Point defects in crystals that contain arsenic: change in volume per atom and distance to the site's neighbours

For 10 point defects in crystals that contain arsenic, the change in volume per atom and distance to the site's neighbours were calculated in GPAW at the PBEsol level and are listed in the table.

```
crystal     crystal structure                                         defect  change in volume (%)  mean distance to neighbours (Å)
SrCu2As2                P-3m1                                        16.7% S                  -1.6                             2.40
CdAs2                  I4_122  25% Ge, +1% biaxial strain in the (001) plane                  -1.0                             2.57
AlIn2Sb2As               P3m1                                       12.5% Cd                  -0.7                             2.67
AlGaSbAs                 P3m1                     Ti-doped, cell of 36 atoms                   0.3                             2.60
GaInAs2                    Cm                                       12.5% Ge                   0.9                             2.51
AlGa2InAs4                 Pm                     Hg-doped, cell of 32 atoms                   1.1                             2.61
GaAs              zinc blende                     Cl-doped, cell of 54 atoms                   1.7                             2.70
As3P                     R-3m                     Bi-doped, cell of 32 atoms                   2.9                             2.75
AlGa2As3                 P3m1                     Te-doped, cell of 24 atoms                   3.0                             2.70
In5SbAs4                   Cm                                         20% Pb                   4.6                             2.79
```

The change in volume per atom mostly follows the distance to the site's neighbours. A crystal whose distance to the site's neighbours is larger usually also has a larger change in volume per atom. The tendency does not hold for AlIn2Sb2As with 12.5% Cd and GaInAs2 with 12.5% Ge. With a distance to the site's neighbours of 2.67 Å against 2.51 Å, AlIn2Sb2As with 12.5% Cd still has a change in volume per atom of -0.7 %, which is smaller than the 0.9 % of GaInAs2 with 12.5% Ge. At the two ends of the distance to the site's neighbours range are In5SbAs4 with 20% Pb, with 2.79 Å, and SrCu2As2 with 16.7% S, with 2.40 Å.